Listed below are 13 crystals of space group P-62m that contain germanium with their lattice parameter a and density, as calculated with PBE in CP2K 2026.2. The mean atomic mass listed for each crystal followed from its formula and was not computed.

| crystal | a (Å) | mean atomic mass (u) | density (g/cm³) |
|---|---|---|---|
| Ti3Co3Si2Ge | 6.06 | 49.9 | 6.242 |
| Ni6Si2Ge | 6.53 | 53.4 | 7.702 |
| TiPdGe | 6.67 | 75.6 | 7.851 |
| Ta3V7Ge6 | 7.44 | 83.5 | 9.264 |
| Pd6Si2Ge | 6.61 | 85.3 | 9.483 |
| Pd2Ge | 6.81 | 95.2 | 10.133 |
| Ti3Pt3Si2Ge | 6.47 | 95.3 | 10.232 |
| Ti3Ir3Si2Ge | 6.31 | 94.3 | 10.468 |
| Hf3Cu4Ge2 | 6.40 | 103.9 | 10.935 |
| HfFeGe | 6.54 | 102.3 | 11.124 |
| Hf3Fe3Ge2Pb | 6.54 | 117.3 | 11.760 |
| PdWGe | 6.35 | 121.0 | 12.947 |
| Pt6SiGe2 | 6.68 | 149.3 | 15.979 |

The largest lattice parameter a was calculated for Ta3V7Ge6, at 7.44 Å, and the smallest lattice parameter a for Ti3Co3Si2Ge, at 6.06 Å. No clear relation between the mean atomic mass and the lattice parameter a appeared in this table.